### Lattice parameter b, lattice parameter c and formation energy of crystals of space group Pmn2_1 that contain germanium: calculated values

The lattice parameter b, lattice parameter c and formation energy of 10 crystals of space group Pmn2_1 that contain germanium have been calculated with r2SCAN, using GPAW 26.7.0. The results are collected in the following table. The mean atomic mass is included for reference and follows from the formula rather than from the calculations.

| crystal | b (Å) | c (Å) | formation energy (eV/atom) | mean atomic mass (u) |
|---|---|---|---|---|
| PtIrGe2 | 5.554 | 6.231 | -0.4654 | 133.1 |
| HfPtGe2 | 5.816 | 6.480 | -0.5227 | 129.7 |
| Pt2SiGe | 5.746 | 6.053 | -0.5719 | 122.7 |
| PtIrSiGe | 5.514 | 6.140 | -0.5960 | 122.0 |
| TiNiGePb | 6.629 | 5.356 | -0.2439 | 96.6 |
| TiPtSiGe | 6.019 | 5.256 | -0.4616 | 85.9 |
| NiRuGe2 | 5.588 | 6.363 | -0.3041 | 76.3 |
| CoNiGe2 | 5.211 | 5.910 | -0.1965 | 65.7 |
| TiPdSiGe | 5.978 | 5.142 | -0.4054 | 63.8 |
| TiNiSiGe | 5.635 | 5.046 | -0.3856 | 51.8 |

A tendency is seen for the lattice parameter c to rise with the mean atomic mass: a higher mean atomic mass mostly goes with a larger lattice parameter c. One exception is given by Pt2SiGe, whose mean atomic mass (122.7 u) is higher than that of NiRuGe2 (76.3 u) while its lattice parameter c (6.053 Å) is smaller than that of NiRuGe2 (6.363 Å). A further exception is found for TiPtSiGe and CoNiGe2: the mean atomic mass of TiPtSiGe is higher (85.9 u against 65.7 u), yet its lattice parameter c is smaller (5.256 Å against 5.910 Å). The largest lattice parameter c in the table is found for HfPtGe2 (6.480 Å), the smallest for TiNiSiGe (5.046 Å). The lattice parameter c is seen to rise at every step of the series TiNiSiGe 5.046 Å, TiPdSiGe 5.142 Å, TiPtSiGe 5.256 Å, in which a single element is replaced by the next one down its group.